**Elastic constant C33 and band gap of crystals that contain selenium**

The table covers 10 crystals that contain selenium. Its columns give the elastic constant C33 and band gap, computed with rev-vdW-DF2 in VASP 6.6.1. The mean atomic mass is not a calculated result. It follows directly from the formula.

```
crystal          C33 (GPa)  mean atomic mass (u)  band gap (eV)
Ga2TeSe (R3m)           30                 86.50          0.270
In2TeSe (R3m)           31                109.05          0.000
Al2TeSe (R3m)           31                 65.13          1.032
CsLiSe (P4/nmm)         32                 72.94          2.343
GaSe (P6_3/mmc)         34                 74.35          0.708
HfSeS (R3m)             35                 96.51          0.192
Al2SeS (R3m)            36                 41.25          1.277
BiSbSe3 (R3m)           41                113.53          0.000
ScSbSe3 (R3m)           51                 80.73          0.832
ReSeS (P-3m1)           53                 99.08          0.000
```

The elastic constant C33 ranges from 30 GPa for Ga2TeSe to 53 GPa for ReSeS. Do not look for a pattern between mean atomic mass and elastic constant C33 here. The table shows none.